## Calculated elastic constant C44, Debye temperature, elastic constant C11 and mean nearest-neighbour distance of crystals that contain tin

We calculated the elastic constant C44, Debye temperature, elastic constant C11 and mean nearest-neighbour distance of 6 crystals that contain tin with AM05 in SIESTA and give the results in the table.

\begin{tabular}{lrrrr}
\hline
crystal & C44 (GPa) & elastic Debye temperature (K) & C11 (GPa) & mean nearest-neighbour distance (Å) \\
\hline
NaSn3 (Cu3Au type) & 14 & 158.76 & 52 & 3.327 \\
SnSiO4 (F-43m) & 26 & 300.81 & 114 & 1.677 \\
MgSn2Bi2 (R-3m) & 29 & 168.32 & 73 & 3.070 \\
CaSnO3 (R-3) & 54 & 462.71 & 231 & 2.128 \\
SrSnO3 (cubic perovskite) & 88 & 553.46 & 307 & 2.216 \\
BaSnO3 (cubic perovskite) & 92 & 498.09 & 265 & 2.251 \\
\hline
\end{tabular}

Of the crystals in the table, BaSnO3 has the highest elastic constant C44, 92 GPa, and NaSn3 the lowest, 14 GPa. Crystals with a higher Debye temperature mostly have a higher elastic constant C44 as well, though not in every case. One case against the tendency: SnSiO4 has a Debye temperature of 300.81 K and MgSn2Bi2 one of 168.32 K, but the elastic constant C44 of SnSiO4 (26 GPa) is lower than that of MgSn2Bi2 (29 GPa).